## Calculated density, lattice parameter a and density of states near the Fermi level of crystals of space group R32

The following table summarizes the density, lattice parameter a and density of states near the Fermi level of 8 crystals of space group R32, as calculated with CP2K 2026.2 at the PBE level.

```
crystal    density (g/cm³)  a (Å)  DOS within 0.2 eV of the Fermi level (states/eV per atom)
Ta3Nb3Ge2           11.614   7.31                                                      1.230
Cr3Mo3Sn2            9.097   7.09                                                      0.862
Cr3Mo3Ge2            8.838   6.80                                                      0.713
Cr3Mo3Si2            7.838   6.69                                                      0.660
Sc2NbPbO6            6.056   5.72                                                      0.563
LaFe2SbO6            6.498   5.58                                                      0.456
Nb3CN2               7.934   5.18                                                      0.449
Ni3S2                5.888   5.74                                                      0.425
```

The highest density of states near the Fermi level in the table is found for Ta3Nb3Ge2 (1.230 states/eV per atom), and the lowest for Ni3S2 (0.425 states/eV per atom). In most cases, the density of states near the Fermi level is higher where the lattice parameter a is larger. Contrary to this tendency, Ni3S2 has a larger lattice parameter a than LaFe2SbO6 (5.74 Å against 5.58 Å), while its density of states near the Fermi level is lower (0.425 states/eV per atom against 0.456 states/eV per atom).